We calculated the shear modulus, mean nearest-neighbour distance, transverse speed of sound and Poisson's ratio of 7 crystals of space group Pmm2 with PET-OMat-S, using UPET, and the results are collected in the table.

```
crystal,shear modulus (GPa),mean nearest-neighbour distance (Å),transverse speed of sound (km/s),Poisson's ratio
Nb3MoN4,175,2.212,4.578,0.274
FeCoNi,66,2.474,2.751,0.276
NiPd2Rh,66,2.632,2.433,0.334
MnCoCu5Pd,51,2.543,2.392,0.335
CoCu2Pt2Rh,73,2.605,2.287,0.331
In4Sb3P,21,2.735,1.998,0.278
LaYRh2As2,22,2.668,1.696,0.405
```

The highest transverse speed of sound in the table belongs to Nb3MoN4, at 4.578 km/s, and the lowest to LaYRh2As2, at 1.696 km/s. There is an inverse tendency here: a larger mean nearest-neighbour distance usually comes with a lower transverse speed of sound. NiPd2Rh does not fit this tendency: its mean nearest-neighbour distance is larger than that of MnCoCu5Pd (2.632 Å against 2.543 Å), yet its transverse speed of sound is higher (2.433 km/s against 2.392 km/s). If we separate out the 3 crystals that contain rhodium, their mean transverse speed of sound is 2.139 km/s, against 2.930 km/s for the rest.